# Formation energy and volume per atom of crystals of three elements

The table gives formation energy and volume per atom for 10 crystals of three elements, calculated with PBE in VASP. The mean atomic mass is not a calculated result but follows from the formula.

| crystal | structure | formation energy (eV/atom) | volume per atom (Å³) | mean atomic mass (u) |
|---|---|---|---|---|
| TiV2Ir5 | Ibam | −0.52 | 14.4 | 138.9 |
| Ge2SnSe3 | Cm | −0.29 | 25.6 | 83.5 |
| Ho2MnSi3 | P6/mmm | −0.61 | 18.6 | 78.2 |
| KIn2Co4 | I4/mcm | 0.21 | 18.8 | 72.1 |
| HoGa6Co6 | Immm | −0.33 | 13.7 | 72.1 |
| AgReS4 | Fd-3m | 0.01 | 26.7 | 70.4 |
| HoFe4Si2 | Pmn2_1 | −0.47 | 13.4 | 63.5 |
| Pr2Cr21C6 | Fm-3m | 0.18 | 11.1 | 49.9 |
| PrCo4P12 | Im-3 | −0.56 | 14.1 | 44.0 |
| RbNa3H4 | Pm-3m | −0.09 | 18.3 | 19.8 |

The table shows no clear tendency connecting formation energy with mean atomic mass. The 3 crystals that contain holmium have a mean formation energy of −0.47 eV/atom, the others one of −0.15 eV/atom. The formation energy is highest for KIn2Co4 and lowest for Ho2MnSi3.